**Computed band gap and ionisation energy for single layers**

We calculated the band gap and ionisation energy of 11 single layers with LDA, using GPAW, and collected the results in the table. The crystal structures were relaxed beforehand with another method, HSE06+D3.

```
crystal   band gap (eV)  ionisation energy (eV)
CaCl2O4            3.22                    4.63
Ga2SnI6            2.19                    6.22
AsSe2              1.75                    5.20
InS                1.57                    6.34
Al2Se5             1.45                    5.37
SiBiTe3            1.34                    5.33
PdPt3S8            1.24                    6.51
SbSe2              1.02                    5.08
As2Te2S            0.83                    5.11
InSiTe3            0.78                    5.43
Sb2Te2Se           0.59                    5.08
```

Start with the extremes: the ionisation energy is highest for PdPt3S8, at 6.51 eV, and lowest for CaCl2O4, at 4.63 eV. The ionisation energy does not follow the band gap in any clear way here.